Band gaps of crystals of space group Imm2 that contain arsenic

CP2K calculations with PBEsol gave the band gaps of the 8 crystals of space group Imm2 that contain arsenic tabulated below. Structures had been relaxed with PBE before these calculations. Mean atomic mass is derived from composition and is not a calculated result.

| crystal | mean atomic mass (u) | band gap (eV) |
|---|---|---|
| Nb2AsP | 72.9 | 0.000 |
| InAsTeS2 | 76.3 | 0.180 |
| Ga5Sb4As | 91.1 | 0.000 |
| Ta2AsP | 116.9 | 0.000 |
| Ga3AsP2 | 57.7 | 0.912 |
| Al5Sb4As | 69.7 | 0.849 |
| In5Sb4As | 113.6 | 0.000 |
| Al3Ga2As3P2 | 50.7 | 1.276 |

The mean atomic mass mostly falls as the band gap rises, being lower in crystals whose band gap is larger. InAsTeS2 and Nb2AsP run against the tendency. InAsTeS2 has the larger band gap, 0.180 eV against 0.000 eV, yet the higher mean atomic mass, 76.3 u against 72.9 u. The 3 crystals that contain gallium have a mean band gap of 0.729 eV, the others one of 0.206 eV.